## Computed values of ionisation energy, electron affinity and band gap for films with (11-20) faces

The following table gives 7 films with (11-20) faces together with their ionisation energy, electron affinity and band gap, as obtained from PBE0@PBE calculations run in GPAW 26.7.0. The structures themselves come from an earlier relaxation with PBEsol, not from the method used for the properties.

```
crystal           crystal structure    film  ionisation energy (eV)  electron affinity (eV)  band gap (eV)
Al2InAsP2(11-20)               P3m1  10.0 Å                   6.215                   3.936            2.3
Rb4PdPtC4(11-20)              P-3m1   8.0 Å                   3.770                   1.406            2.4
AlP(11-20)                 wurtzite   5.8 Å                   6.616                   3.928            2.7
BaAg2S2(11-20)                P-3m1   8.6 Å                   5.144                   2.279            2.9
AlAs(11-20)                wurtzite   4.0 Å                   6.534                   3.100            3.4
Be2CdHgS4(11-20)               P3m1   7.5 Å                   6.832                   3.325            3.5
LiGaS2(11-20)                  P3m1   3.8 Å                   7.718                   2.661            5.1
```

If you sort the table by ionisation energy, you will find that a higher ionisation energy generally means a larger band gap. One exception is worth pointing out: Al2InAsP2(11-20) has a higher ionisation energy than Rb4PdPtC4(11-20) (6.215 eV against 3.770 eV), but its band gap is smaller, 2.3 eV compared with 2.4 eV. Of all the crystals in the table, LiGaS2(11-20) has the largest band gap, at 5.1 eV, and Al2InAsP2(11-20) the smallest band gap, at 2.3 eV.